# Zirconium vacancies compared by density of states near the Fermi level, maximum shift of a host atom, defect formation energy and outward shift of the neighbours

For 8 zirconium vacancies, the density of states near the Fermi level, maximum shift of a host atom, defect formation energy and outward shift of the neighbours were calculated in VASP 6.6.1 at the r2SCAN level and are listed below.

| crystal | crystal structure | defect | DOS within 0.4 eV of the Fermi level (states/eV per atom) | max. shift of a host atom (Å) | defect formation energy (eV) | mean outward shift of neighbours (Å) |
|---|---|---|---|---|---|---|
| ZrTi3C3N | R3m | Zr vacancy, cell of 31 atoms | 0.192 | 0.1 | 6.479 | 0.080 |
| ZrHfC2 | P4/mmm | Zr vacancy, cell of 31 atoms | 0.237 | 0.1 | 9.436 | 0.097 |
| Zr2CS | P6_3/mmc | Zr vacancy, cell of 31 atoms | 0.240 | 0.1 | 4.562 | 0.125 |
| Zr6CN5 | P-3m1 | Zr vacancy (site 2 of 3), cell of 35 atoms | 0.252 | 0.1 | 3.226 | 0.126 |
| ZrSi | Pnma | Zr vacancy, cell of 31 atoms | 0.378 | 0.1 | 4.067 | -0.058 |
| ZrRuP | P-62m | Zr vacancy, cell of 26 atoms | 0.440 | 0.4 | 2.966 | -0.023 |
| ZrAg | R-3m | Zr vacancy, cell of 31 atoms | 0.831 | 0.6 | 1.196 | -0.086 |
| Zr2Ir | I4/mcm | Zr vacancy, cell of 23 atoms | 0.974 | 0.2 | 2.966 | -0.001 |

Density of states near the Fermi level and defect formation energy tend to move in opposite directions here, with some exceptions. Compare the Zr vacancy in ZrHfC2 with the Zr vacancy in ZrTi3C3N. The density of states near the Fermi level of the Zr vacancy in ZrHfC2 is higher (0.237 states/eV per atom against 0.192 states/eV per atom), yet its defect formation energy (9.436 eV) is higher than that of the Zr vacancy in ZrTi3C3N (6.479 eV).

For the Zr vacancy in ZrHfC2 and the Zr vacancy in Zr2CS, density of states near the Fermi level is almost identical at 0.237 states/eV per atom and 0.240 states/eV per atom, whereas defect formation energy differs clearly, at 9.436 eV and 4.562 eV. Of the crystals in the table, 4 contain carbon. Their mean defect formation energy is 5.926 eV, compared with 2.799 eV for the remainder. The defects are neutral, and their energies are for atoms exchanged with the pure elements.